For 10 crystals that contain magnesium, the formation energy, basal-plane phonon-limited resistivity at 300 K and electron mean free path at 300 K have been calculated with PBEsol, using the unnamed plane-wave code. The results are collected in the table below. The mean atomic mass listed in the table is not a result of the calculations but follows directly from the chemical formula.

| crystal | structure | mean atomic mass (u) | formation energy (eV/atom) | basal-plane phonon-limited resistivity at 300 K (μΩ cm) | electron mean free path at 300 K (nm) |
|---|---|---|---|---|---|
| MgAg3 | P6_3/mmc | 87.0 | −0.17 | 3.62 | 32 |
| MgPd3 | I4/mmm | 85.9 | −0.45 | 12.07 | 17 |
| LaMgBN | P4/nmm | 47.0 | −0.71 | 18.57 | 7 |
| Mg2InN | R-3m | 44.4 | −0.50 | 20.70 | 6 |
| LaMg2Ge2 | P-3m1 | 66.6 | −0.49 | 21.18 | 8 |
| BaMg4 | I4/mmm | 46.9 | 0.02 | 23.12 | 6 |
| BaMgIn3 | I-4m2 | 101.2 | −0.40 | 26.24 | 9 |
| MgZr2Ti | P4/mmm | 63.7 | 0.00 | 35.94 | 4 |
| Y3Mg2Zn | P-3m1 | 63.5 | −0.16 | 68.69 | 2 |
| Mg3N | P6_322 | 21.7 | −0.28 | 219.60 | 3 |

The highest basal-plane phonon-limited resistivity at 300 K in the table belongs to Mg3N (219.60 μΩ cm), the lowest to MgAg3 (3.62 μΩ cm). In general, the higher the basal-plane phonon-limited resistivity at 300 K, the shorter the electron mean free path at 300 K, with some exceptions. This does not hold for BaMgIn3 and Mg2InN. The basal-plane phonon-limited resistivity at 300 K is 26.24 μΩ cm for BaMgIn3 and 20.70 μΩ cm for Mg2InN, while the electron mean free path at 300 K is 9 nm and 6 nm, so the electron mean free path at 300 K of BaMgIn3 is longer. For the 3 entries that contain nitrogen, the mean basal-plane phonon-limited resistivity at 300 K amounts to 86.29 μΩ cm, as against 27.27 μΩ cm for the remainder.